## Effective electron mass, band gap and formation energy for a set of crystals of space group Pm that contain sulfur

The values of effective electron mass, band gap and formation energy in this table are calculated, not measured. They come from r2SCAN+D3(BJ) runs in GPAW for 17 crystals of space group Pm that contain sulfur.

| crystal | electron mass (mₑ) | band gap (eV) | formation energy (eV/atom) |
|---|---|---|---|
| In4Se3S | 0.13 | 0.906 | -0.69 |
| GaIn3Se2S2 | 0.17 | 1.054 | -0.71 |
| Sb4Se3S3 | 0.39 | 1.096 | -0.33 |
| HfPtSe2S2 | 0.42 | 0.797 | -1.02 |
| GeSnSe2S2 | 0.46 | 0.568 | -0.36 |
| WSeS | 0.48 | 1.018 | -0.81 |
| HfPt3Se5S3 | 0.49 | 0.495 | -0.74 |
| ZrHf3Se3S5 | 0.51 | 0.924 | -1.77 |
| W3MoTe3SeS4 | 0.56 | 0.733 | -0.63 |
| W3MoTeSe3S4 | 0.58 | 0.727 | -0.76 |
| W2Mo2Te3Se4S | 0.65 | 0.798 | -0.54 |
| W3MoTe2S6 | 0.65 | 0.726 | -0.78 |
| W3MoTe2SeS5 | 0.66 | 0.805 | -0.74 |
| W2Mo2Te5S3 | 0.68 | 0.734 | -0.48 |
| W3MoTe2Se3S3 | 0.68 | 0.626 | -0.64 |
| W3MoTe2Se5S | 0.70 | 0.817 | -0.56 |
| ZrHfSn2S8 | 0.77 | 1.303 | -1.22 |

- In this set, the effective electron mass does not follow the band gap in any clear way.
- The effective electron mass ranges from 0.13 mₑ for In4Se3S to 0.77 mₑ for ZrHfSn2S8.
- The band gap hardly separates In4Se3S (0.906 eV) from ZrHf3Se3S5 (0.924 eV). The effective electron mass does, with 0.13 mₑ against 0.51 mₑ.
- The 8 crystals that contain molybdenum have a mean effective electron mass of 0.65 mₑ. The others have a mean of 0.42 mₑ.

Some of these crystals exist only on paper. The calculations do not tell which of them can be made.